## Crystals that contain tin: formation energy, effective electron mass and minimum direct gap

The following table gathers the formation energy, effective electron mass and minimum direct gap of 9 crystals that contain tin. All values come from calculations with PBEsol, carried out in VASP.

```
crystal,formation energy (eV/atom),electron mass (mₑ),minimum direct gap (eV)
ZrTi2SnO8 (I-4),-2.844,1.16,2.44
Sr3TiSnO7 (I4mm),-2.816,0.64,2.26
Sr2TiSnO6 (P4/m),-2.797,0.47,3.20
BaCaTiSnO6 (I-4),-2.770,0.75,2.94
ZrSi2SnO8 (P3m1),-2.425,1.30,3.18
LiLaSn2O6 (P4/mmm),-2.171,0.23,2.27
MgZnSn2O6 (Pm),-1.749,0.15,0.36
SiGeSnCO8 (Imm2),-1.598,0.37,2.03
Rb2SnBr4Cl2 (I4/mmm),-1.421,0.36,1.34
```

In the table, Rb2SnBr4Cl2 has the highest formation energy and ZrTi2SnO8 the lowest, with values of -1.421 eV/atom and -2.844 eV/atom respectively. The table suggests that the formation energy generally runs against the effective electron mass: crystals whose effective electron mass is larger mostly have a formation energy that is lower. The tendency does not hold for ZrSi2SnO8 and Sr3TiSnO7. With a larger effective electron mass (1.30 mₑ against 0.64 mₑ), ZrSi2SnO8 still has a higher formation energy (-2.425 eV/atom against -2.816 eV/atom). We see the same kind of departure in SiGeSnCO8 and LiLaSn2O6. Of the two, SiGeSnCO8 has the larger effective electron mass, with 0.37 mₑ against 0.23 mₑ for LiLaSn2O6, and yet the formation energy of SiGeSnCO8, -1.598 eV/atom, is higher than that of LiLaSn2O6, -2.171 eV/atom. The 4 crystals that contain titanium have a mean formation energy of -2.807 eV/atom, while the remaining ones average -1.873 eV/atom.